### Calculated volumes per atom of crystals of space group P3m1

Here we look at 7 crystals of space group P3m1. Their volumes per atom, as listed below, are results of calculations with r2SCAN+rVV10, performed in the unnamed plane-wave code. The mean atomic mass is included for comparison. It is fixed by the formula and is not a computed result.

| crystal | volume per atom (Å³) | mean atomic mass (u) |
|---|---|---|
| Ga3AlN4 | 11.1 | 36.5 |
| HfZnN2 | 12.0 | 68.0 |
| NbCrW2N4 | 9.7 | 71.1 |
| LiCoIrSi | 11.0 | 71.5 |
| Ge7Sn | 24.1 | 78.4 |
| PtSO | 14.2 | 81.0 |
| Zn5HgTe3Se3 | 26.2 | 95.6 |

The volume per atom ranges from 9.7 Å³ for NbCrW2N4 to 26.2 Å³ for Zn5HgTe3Se3. There is a general tendency for the mean atomic mass to be higher where the volume per atom is larger. The tendency does not hold for every pair. Compare Ga3AlN4 and NbCrW2N4: Ga3AlN4 has the larger volume per atom (11.1 Å³ against 9.7 Å³), while its mean atomic mass is lower (36.5 u against 71.1 u). A similar volume per atom does not imply a similar mean atomic mass, as Ga3AlN4 (11.1 Å³, 36.5 u) and LiCoIrSi (11.0 Å³, 71.5 u) show.